Notes on net spin moments per atom in crystals that contain platinum

Table of net spin moments per atom, calculated with MGGAC in VASP, covering 6 crystals that contain platinum. The crystal structures used here come from relaxations done with PBEsol. Mean atomic masses were taken from the formulae and are not outputs of the runs.

| crystal | structure | mean atomic mass (u) | net moment per atom (μB) |
|---|---|---|---|
| CrPt5 | Cmmm | 171.23 | 0.6 |
| Co3Pt | Cu3Au type | 92.97 | 1.5 |
| MnCo5Pt2 | I4/mmm | 92.47 | 1.7 |
| Mn2CoPt | P4/mmm | 90.97 | 2.4 |
| Mn5CoPt2 | I4/mmm | 90.47 | 2.6 |
| Mn3Pt | Cu3Au type | 89.97 | 2.6 |

There is a general tendency here for a higher mean atomic mass to go with a smaller net spin moment per atom.